The table lists the electronic permittivity and minimum direct gap of 9 crystals that contain magnesium, as calculated with PBE in VASP 6.6.1.

| crystal | electronic relative permittivity | minimum direct gap (eV) |
|---|---|---|
| Mg3TeSeS (P3m1) | 4.848 | 1.454 |
| MgGeP2 (I-42d) | 9.544 | 1.525 |
| Sr2MgMoO6 (I4/m) | 4.781 | 2.205 |
| MgZnS2 (P-4m2) | 4.893 | 2.548 |
| MgV2O6 (C2/m) | 4.045 | 2.585 |
| MgAgF3 (cubic perovskite) | 2.736 | 2.664 |
| MgAlGaO4 (R3m) | 3.530 | 2.773 |
| MgZnAl4O8 (F-43m) | 3.263 | 4.309 |
| Na2MgC2O6 (R-3) | 2.475 | 4.523 |

Among the crystals listed, Na2MgC2O6 has the largest minimum direct gap, at 4.523 eV, and Mg3TeSeS the smallest, at 1.454 eV. A general tendency is observed for the electronic permittivity to fall as the minimum direct gap rises. An exception is formed by MgGeP2 and Mg3TeSeS: MgGeP2 has the larger minimum direct gap (1.525 eV against 1.454 eV), yet its electronic permittivity is higher (9.544 against 4.848). For the 5 crystals that contain oxygen, the mean minimum direct gap amounts to 3.279 eV. For all others it is 2.048 eV.